## Results for films that contain gallium: ionisation energy and mean nearest-neighbour distance

The table lists ionisation energy and mean nearest-neighbour distance for 10 films that contain gallium, calculated with PBE in SIESTA 5.4.2.

<table>
<tr><th>crystal</th><th>crystal structure</th><th>film</th><th>ionisation energy (eV)</th><th>mean nearest-neighbour distance (Å)</th></tr>
<tr><td>Li2AlGaO4(010)</td><td>C2/m</td><td>5.8 Å</td><td>6.031</td><td>1.90</td></tr>
<tr><td>Ga2PN(11-20)</td><td>R3m</td><td>5.3 Å</td><td>5.088</td><td>2.05</td></tr>
<tr><td>AlGaO3(100)</td><td>C2/m</td><td>17.7 Å</td><td>7.158</td><td>1.83</td></tr>
<tr><td>GaSb(110)</td><td>zinc blende</td><td>17.6 Å</td><td>4.353</td><td>2.70</td></tr>
<tr><td>Ga2SbP(11-20)</td><td>P3m1</td><td>8.3 Å</td><td>4.837</td><td>2.46</td></tr>
<tr><td>AlGaSbP(11-20)</td><td>P3m1</td><td>6.2 Å</td><td>4.926</td><td>2.45</td></tr>
<tr><td>Ga2BiSb(110)</td><td>I-42d</td><td>6.7 Å</td><td>4.184</td><td>2.73</td></tr>
<tr><td>Al2GaAs3(100)</td><td>I-4m2</td><td>6.0 Å</td><td>5.132</td><td>2.49</td></tr>
<tr><td>Ga2AsN(11-20)</td><td>P3m1</td><td>3.6 Å</td><td>5.132</td><td>2.02</td></tr>
<tr><td>GaN(10-10)</td><td>wurtzite</td><td>5.6 Å</td><td>5.617</td><td>1.87</td></tr>
</table>

- Ionisation energy ranges from 4.184 eV for Ga2BiSb(110) to 7.158 eV for AlGaO3(100).
- Crystals with a higher ionisation energy mostly have a smaller mean nearest-neighbour distance.
- The tendency does not hold for Al2GaAs3(100) compared with AlGaSbP(11-20). Although the ionisation energy of Al2GaAs3(100) is higher (5.132 eV against 4.926 eV), its mean nearest-neighbour distance, 2.49 Å, is larger than the 2.45 Å of AlGaSbP(11-20).
- Splitting the table into the 4 crystals that contain antimony and the remainder gives mean ionisation energies of 4.575 eV and 5.693 eV, respectively.